Below are the onset of strong absorption, minimum direct gap, extinction coefficient at 193 nm and median optical transition energy of 8 crystals that contain scandium. They were calculated with HSE06. The program was VASP 6.6.1.

| crystal | structure | onset of absorption above 10 per μm (eV) | minimum direct gap (eV) | extinction coefficient at 193 nm | median optical transition energy (eV) |
|---|---|---|---|---|---|
| Sc2Ge2O7 | C2/m | 6.908 | 6.41 | 0.010 | 11.2 |
| La2ScAlO6 | R-3 | 6.753 | 6.19 | 0.030 | 10.5 |
| ScB3N4 | P-43m | 4.944 | 4.85 | 0.598 | 10.4 |
| ScGa3N4 | P-43m | 4.525 | 3.74 | 1.056 | 8.0 |
| ScInAg2S4 | P2/m | 3.485 | 2.56 | 1.705 | 6.2 |
| ScAg2BiS4 | P2/m | 2.655 | 2.22 | 1.936 | 4.6 |
| ScAg2SbS4 | P2/m | 2.119 | 1.63 | 1.984 | 4.2 |
| ScAg2AsS4 | P2/m | 2.040 | 1.48 | 2.045 | 4.0 |

No crystal in the table has a minimum direct gap above that of Sc2Ge2O7, which is 6.41 eV. None has a minimum direct gap below that of ScAg2AsS4, which is 1.48 eV. Sorted by minimum direct gap, the crystals stand in the same order as sorted by onset of strong absorption. There is no exception. Take ScAg2AsS4 1.48 eV, ScAg2SbS4 1.63 eV, ScAg2BiS4 2.22 eV. These crystals differ in one element only, which moves down its group. The minimum direct gap rises every time.

Calculations of this kind do not show whether these crystals can be made. Some of them exist only on paper.